For 6 films with (001) faces, the surface energy, electron affinity, mean nearest-neighbour distance and band gap were calculated with PBEsol using the unnamed plane-wave code, and the results are collected in the table below.

```
crystal        crystal structure    film  surface energy (J/m²)  electron affinity (eV)  mean nearest-neighbour distance (Å)  band gap (eV)
PtI2(001)                 P2_1/c  10.2 Å                    0.5                     5.2                               2.5972           0.56
Ag2SeO4(001)                Fddd   9.4 Å                    0.4                     5.7                               1.8542           0.60
Li9Bi2Sb(001)               Immm  21.0 Å                    0.6                     3.3                               2.7828           0.61
SnO2(001)                 rutile   6.4 Å                    1.8                     6.1                               1.9869           0.87
ScVO4(001)                I4_1/a  13.2 Å                    0.6                     5.3                               1.7889           2.39
TiO2(001)                   Pnma  18.0 Å                    0.8                     4.0                               1.8286           2.68
```

In terms of band gap, TiO2(001) (2.68 eV) and PtI2(001) (0.56 eV) mark the two ends of the range. On balance, a larger band gap goes with a higher surface energy in this set. An exception is Ag2SeO4(001) compared with PtI2(001): although the band gap of Ag2SeO4(001) is larger (0.60 eV against 0.56 eV), its surface energy is lower (0.4 J/m² against 0.5 J/m²).